# Minimum optical phonon frequency and Young's modulus of crystals of space group Imm2 from calculation

Below are the calculated minimum optical phonon frequency and Young's modulus of 9 crystals of space group Imm2. All values come from MACE-MPA-0+D3(BJ) calculations in MACE.

```
crystal    min. optical phonon at Γ (cm⁻¹)  Young's modulus (GPa)
CdHg4Te5                                20                     34
In2BP3                                  59                     69
W2TeS3                                  17                     82
Be4CdTe4S                               56                     84
WMo3S8                                  23                    107
Al3PN2                                 192                    189
LaYAl2O6                                59                    284
YScInN3                                127                    285
TaNbN2                                 137                    429
```

Of the crystals listed, TaNbN2 has the highest Young's modulus (429 GPa) and CdHg4Te5 the lowest (34 GPa). In general, the minimum optical phonon frequency is higher where the Young's modulus is higher. WMo3S8 and In2BP3 run against this tendency. The Young's modulus is 107 GPa for WMo3S8 and 69 GPa for In2BP3, but the minimum optical phonon frequency of WMo3S8, 23 cm⁻¹, is lower than that of In2BP3, 59 cm⁻¹. A mean Young's modulus of 301 GPa is found for the 3 crystals that contain nitrogen, against 110 GPa for the remaining ones.